## Mean nearest-neighbour distance and formation energy of crystals of space group Cm

Here we list 11 crystals of space group Cm together with their mean nearest-neighbour distance and formation energy. The values are results of PBEsol calculations that we run in the unnamed plane-wave code. The mean atomic mass is not a calculated result. It follows from the formula.

```
crystal      mean nearest-neighbour distance (Å)  formation energy (eV/atom)  mean atomic mass (u)
ScGa3O6                                    1.921                     −2.2801                    35
Al2GaIn3N6                                 1.958                     −0.4805                    46
ZnSn5O6                                    2.082                     −1.2561                    63
Ge11C3                                     2.129                      0.3934                    60
Ca5CdO6                                    2.265                     −2.6433                    34
Si12Ge3Sn                                  2.372                      0.0401                    42
Al5InSbAs4P                                2.450                     −0.3399                    59
Ge2Pb3C                                    2.477                      0.7786                   130
Al4CoPd4                                   2.501                     −0.6770                    66
In6Sb2As3P                                 2.732                     −0.0150                    99
Ge2BiSbTe5                                 2.852                     −0.0815                   124
```

As a rule, where the mean nearest-neighbour distance is larger, the mean atomic mass is higher too. One departure is seen for Ca5CdO6, whose mean nearest-neighbour distance of 2.265 Å is larger than the 1.958 Å of Al2GaIn3N6, while its mean atomic mass of 34 u is lower than the 46 u of Al2GaIn3N6.

We see the same break for Si12Ge3Sn compared with ZnSn5O6. The mean nearest-neighbour distance of Si12Ge3Sn is larger, at 2.372 Å against 2.082 Å for ZnSn5O6, while its mean atomic mass is lower, at 42 u against 63 u. A nearly equal mean nearest-neighbour distance (2.477 Å for Ge2Pb3C, 2.501 Å for Al4CoPd4) does not bring a similar mean atomic mass here, since the values are 130 u and 66 u.

Keep in mind that the calculations do not tell us which of these crystals can be made. Some of them exist only on paper.